Here 7 point defects in crystals that contain arsenic are compared by their outward shift of the neighbours, maximum shift of a host atom, maximum atomic spin moment and defect formation energy, each value calculated with PBE as implemented in VASP.

```
crystal    crystal structure                                                                   defect  mean outward shift of neighbours (Å)  max. shift of a host atom (Å)  max. spin moment of an atom (μB)  defect formation energy (eV)
Ga3SbAs2                Imm2              Sb-on-Ga antisite (next to 2 As and 2 Sb), cell of 30 atoms                                  0.25                           0.34                              0.01                           2.0
Sr2TlAsI2              P-6m2  As vacancy, +0.75% biaxial strain in the (0001) plane, cell of 23 atoms                                  0.25                           0.64                              0.02                           2.1
Al3As2P                I-4m2                                      Al-on-As antisite, cell of 30 atoms                                  0.09                           0.14                              0.15                           3.8
B2SbAs                   R3m                                             As vacancy, cell of 27 atoms                                  0.23                           0.32                              0.17                           5.4
Tl3AsSe3                 R3m                                      As-on-Se antisite, cell of 28 atoms                                 −0.03                           0.12                              0.24                           1.6
FeAs2                   Pnnm                                      Fe-on-As antisite, cell of 24 atoms                                  0.01                           0.10                              2.67                           3.3
MnCuAs                P4/nmm                                             Mn vacancy, cell of 23 atoms                                 −0.03                           0.20                              3.52                          −0.1
```

Outward shift of the neighbours and maximum atomic spin moment tend to move in opposite directions here, a larger outward shift of the neighbours mostly coming with a smaller maximum atomic spin moment. Against the tendency, the As vacancy in B2SbAs combines a larger outward shift of the neighbours than the Al-on-As antisite in Al3As2P (0.23 Å against 0.09 Å) with a maximum atomic spin moment that is larger (0.17 μB against 0.15 μB).

For these neutral defects, the energies correspond to exchanging atoms with the pure elements.